We calculated the c-axis product of resistivity and mean free path, Debye temperature, maximum zone-centre phonon frequency without LO shift and basal-plane Drude plasma energy of 6 crystals that contain copper with PBEsol, using GPAW, and list them in the following table.

| crystal | structure | c-axis product of resistivity and mean free path (×10⁻¹⁶ Ω m²) | elastic Debye temperature (K) | max. phonon at Γ, no LO shift (cm⁻¹) | basal-plane Drude plasma energy (eV) |
|---|---|---|---|---|---|
| TaCo2Cu | P4/mmm | 38.923 | 445 | 269.3 | 2.865 |
| AlNiCu | P3m1 | 8.132 | 424 | 347.2 | 5.342 |
| Ti2CuRu | P4/mmm | 7.942 | 408 | 320.8 | 4.162 |
| CuIr | WC type | 7.835 | 349 | 250.0 | 6.797 |
| Ta2CuW | P4/mmm | 7.781 | 282 | 195.2 | 4.771 |
| Cu2PtW | P4/mmm | 13.708 | 214 | 204.8 | 5.845 |

The Debye temperature is highest for TaCo2Cu, at 445 K, and lowest for Cu2PtW, at 214 K. Crystals with a higher maximum zone-centre phonon frequency without LO shift tend to have a higher Debye temperature as well. The trend does not hold for AlNiCu and TaCo2Cu, among others: AlNiCu has the higher maximum zone-centre phonon frequency without LO shift of the two (347.2 cm⁻¹ against 269.3 cm⁻¹) but a lower Debye temperature (424 K against 445 K).